Calculations with PBE0@PBE, performed in GPAW, provide the band gaps of the 9 crystals that contain aluminium shown below. Before these calculations, all structures had been relaxed using PBEsol. Values of the mean atomic mass come from the chemical formula alone and are not outputs of the calculations.

| crystal | mean atomic mass (u) | band gap (eV) |
|---|---|---|
| AlInAsP (R3m) | 61.92 | 2.148 |
| Al3As2P (Imm2) | 43.63 | 2.735 |
| Al2Ga4AsP5 (Pmm2) | 46.89 | 2.750 |
| Al3Ga3AsP5 (Cm) | 43.33 | 2.837 |
| AlBiO3 (R3c) | 56.79 | 4.860 |
| Al2BN3 (P-3m1) | 17.80 | 4.910 |
| Al2GaN3 (Cmc2_1) | 27.62 | 5.420 |
| LaAlO3 (cubic perovskite) | 42.78 | 5.855 |
| AlPO4 (P3_221) | 20.33 | 8.386 |

A higher mean atomic mass tends to go with a smaller band gap, although the relation is not strict. Compared with Al3As2P, AlBiO3 has a higher mean atomic mass (56.79 u versus 43.63 u) but a larger band gap (4.860 eV versus 2.735 eV), contrary to the general pattern.

Similarly, LaAlO3 has a higher mean atomic mass than Al2BN3 (42.78 u and 17.80 u, respectively), whereas its band gap is larger, at 5.855 eV against 4.910 eV for Al2BN3. A mean band gap of 2.618 eV is found for the 4 crystals that contain arsenic, against 5.886 eV for all others in the table. Such calculations leave open whether all the crystals listed can be made, and some exist only as theoretical structures.